**Computed values: formation energy and band gap of crystals of space group P31m**

Calculations with PBEsol in Quantum ESPRESSO gave the formation energy and band gap of 16 crystals of space group P31m. These values are collected in the table. Unlike the other columns, the mean atomic mass is fixed by the formula. It was not calculated. Measured band gaps are usually larger than those from PBEsol. Some of these crystals exist only on paper. Calculations of this kind do not show which can be made.

```
crystal         formation energy (eV/atom)  mean atomic mass (u)  band gap (eV)
Zr2Hf3TiC3N3                       -1.3003                 70.32           0.00
Zr3Hf3C5N                          -0.9745                 73.60           0.00
Mg3ZnCd2Se3S3                      -0.9862                 58.02           1.53
Zn2Be3CdTe3Se3                     -0.5007                 74.16           1.31
ZrHf3Ti2C3N3                       -1.2763                 66.71           0.00
Ga3InBi2N6                          0.1080                 68.83           0.00
Al5GaAs6                           -0.4108                 54.51           1.27
TaNbCN                             -0.8324                 74.97           0.00
YGa3In2N6                          -0.4824                 50.98           1.04
AlIn2Si3C3N3                       -0.3760                 34.91           2.27
Mg3Zn2CdTe6                        -0.5884                 90.14           1.29
SiGe2Sn                             0.0928                 73.01           0.00
AlIn3B2Sb3P3                        0.0229                 70.94           0.58
Si2GePb3C6                          0.9004                 68.54           0.68
ZnBe3Cd2Te3Se3                     -0.4782                 78.08           1.27
Al3Ga3Sb2As3P                      -0.2907                 65.78           0.88
```

Compare Zn2Be3CdTe3Se3 and SiGe2Sn. Their mean atomic mass is close, at 74.16 u and 73.01 u. Their band gap is far apart, at 1.31 eV and 0.00 eV. No clear trend links the band gap to the mean atomic mass in these crystals. 3 crystals in the table contain zirconium. Their mean band gap is 0.00 eV. The others average 0.93 eV.